### Longitudinal speed of sound, elastic constant C33 and Poisson's ratio of crystals that contain strontium

The 15 crystals that contain strontium in the table below were treated with SevenNet-l3i5 in SevenNet 0.13.0, and their calculated longitudinal speed of sound, elastic constant C33 and Poisson's ratio are listed.

```
crystal,longitudinal speed of sound (km/s),C33 (GPa),Poisson's ratio
BaSrRu2O6 (P4/mmm),6.05,231.1,0.329
Ba2SrTi3O9 (P-3m1),7.25,304.5,0.249
BaSrTi2O6 (R3m),5.46,198.8,0.334
Sr2TiPbO6 (P4mm),4.08,39.9,0.282
SrAl2PbO6 (P4/mmm),5.99,234.3,0.342
Sr2CdSi2O7 (P-42_1m),5.18,100.8,0.326
BaSr2Hf3O9 (P-3m1),6.15,270.0,0.254
SrAl2Ge2O8 (P-3),6.01,118.7,0.313
Sr2HfRuO6 (P4/mmm),6.42,313.9,0.296
Sr3ZrTi2O9 (P-3m1),7.44,255.9,0.261
Sr4ZrO6 (R-3c),5.37,211.8,0.279
BaSrTi2S6 (P4/mmm),5.70,139.8,0.328
SrGa2Ge2O8 (P-3),5.40,113.0,0.332
SrAl2GaAs (P3m1),4.18,73.7,0.366
Ba2Sr2P2O (I4/mmm),4.17,87.3,0.285
```

The highest elastic constant C33 in the table is that of Sr2HfRuO6 (313.9 GPa), and the lowest is that of Sr2TiPbO6 (39.9 GPa). In general, the longitudinal speed of sound tends to be higher where the elastic constant C33 is higher. This tendency is not without exceptions. Sr4ZrO6 has a higher elastic constant C33 than SrAl2Ge2O8 (211.8 GPa against 118.7 GPa), yet its longitudinal speed of sound is lower (5.37 km/s against 6.01 km/s). Not all of the crystals listed need be obtainable in practice. Calculations such as these do not address that question, and some of the structures exist only on paper.